Computed minimum direct gap and ionisation energy in films with (100) faces

The table lists the minimum direct gap and ionisation energy of 10 films with (100) faces, calculated with r2SCAN in the unnamed plane-wave code. The calculations start from structures that had already been relaxed with PBEsol.

\begin{tabular}{lrrrr}
\hline
crystal & crystal structure & film & minimum direct gap (eV) & ionisation energy (eV) \\
\hline
Sr2ZrHfO6(100) & I4/m & 5.7 Å & 4.418 & 5.503 \\
Y2O3(100) & C2/m & 18.2 Å & 4.174 & 5.399 \\
MgZn4O5(100) & I-4 & 10.8 Å & 1.611 & 6.178 \\
AlGaAg2As2I2(100) & C2 & 12.3 Å & 1.250 & 5.213 \\
In2CuAgS4(100) & I-4 & 5.6 Å & 1.144 & 5.230 \\
TiCdCu2S4(100) & I-42m & 10.9 Å & 1.044 & 6.465 \\
CuBiS2(100) & Pnma & 15.4 Å & 0.654 & 4.525 \\
RuWO4(100) & P-42\_1m & 4.8 Å & 0.388 & 5.243 \\
Ca4Bi2O(100) & I4/mmm & 9.4 Å & 0.382 & 3.080 \\
PaSb2(100) & – & 9 Å, Sb at the surface & 0.187 & 4.433 \\
\hline
\end{tabular}

Of the crystals in the table, TiCdCu2S4(100) has the highest ionisation energy at 6.465 eV, and Ca4Bi2O(100) has the lowest, at 3.080 eV. Crystals with a higher ionisation energy tend to have a larger minimum direct gap as well. The trend does not hold everywhere. Compared with Y2O3(100), TiCdCu2S4(100) has a higher ionisation energy (6.465 eV against 5.399 eV), but its minimum direct gap is smaller (1.044 eV against 4.174 eV).